Calculated mean nearest-neighbour distance, elastic constant C11 and bulk modulus (method r2SCAN, code unnamed) are tabulated for 13 crystals of space group P-6m2. The mean atomic mass follows directly from the composition and is not a calculated quantity.

| crystal | mean atomic mass (u) | mean nearest-neighbour distance (Å) | C11 (GPa) | bulk modulus (GPa) |
|---|---|---|---|---|
| CsBa2AsBr2 | 107.0 | 3.421 | 37 | 22.00 |
| RhRu3 | 101.5 | 2.631 | 578 | 321.66 |
| SiSn | 73.4 | 2.487 | 127 | 63.21 |
| Nb2SiC | 56.5 | 2.370 | 273 | 209.70 |
| NbAlMoC | 57.0 | 2.307 | 343 | 192.94 |
| Ta2NbCN2 | 82.5 | 2.228 | 608 | 328.37 |
| ZrTaN2 | 75.0 | 2.224 | 569 | 303.53 |
| HfNb3C2N2 | 63.7 | 2.220 | 567 | 301.20 |
| TaMoC2 | 75.2 | 2.212 | 569 | 331.90 |
| TaNbN2 | 75.5 | 2.206 | 643 | 345.83 |
| LaScIn2O6 | 51.0 | 2.170 | 191 | 135.78 |
| WMo3N4 | 66.0 | 2.160 | 662 | 372.54 |
| TaVN2 | 65.0 | 2.124 | 648 | 345.06 |

A higher elastic constant C11 mostly goes with a higher bulk modulus. RhRu3 and TaMoC2 do not follow this: RhRu3 has the higher elastic constant C11 (578 GPa against 569 GPa), but its bulk modulus is lower (321.66 GPa against 331.90 GPa).